Calculated effective hole mass and effective electron mass for crystals that contain gallium

The effective hole mass and effective electron mass shown here were calculated for 8 crystals that contain gallium with VASP 6.6.1 at the optB88-vdW level.

```
crystal      structure  hole mass (mₑ)  electron mass (mₑ)
YGaN2             R-3m           0.680               0.437
GaBAsN            Amm2           0.290               0.297
AlGaSbAs    I2_12_12_1           0.095               0.037
NaGa2AgTe4         I-4           0.210               0.091
YScGaN3           P3m1           0.643               0.386
Ga4SeC2S           I-4           0.274               0.212
GaN           wurtzite           0.431               0.161
GaBP2            P-4m2           0.249               0.260
```

- No crystal in the table exceeds the effective electron mass of YGaN2, 0.437 mₑ, and none falls below that of AlGaSbAs, 0.037 mₑ.
- Most crystals with a larger effective electron mass also have a larger effective hole mass, with some exceptions.
- GaBP2 and GaN go against this. GaBP2 has the larger effective electron mass (0.260 mₑ against 0.161 mₑ), yet its effective hole mass, 0.249 mₑ, is smaller than that of GaN, 0.431 mₑ.
- Averaged over the 4 crystals that contain nitrogen, the effective electron mass is 0.320 mₑ. For the remaining crystals it is 0.150 mₑ.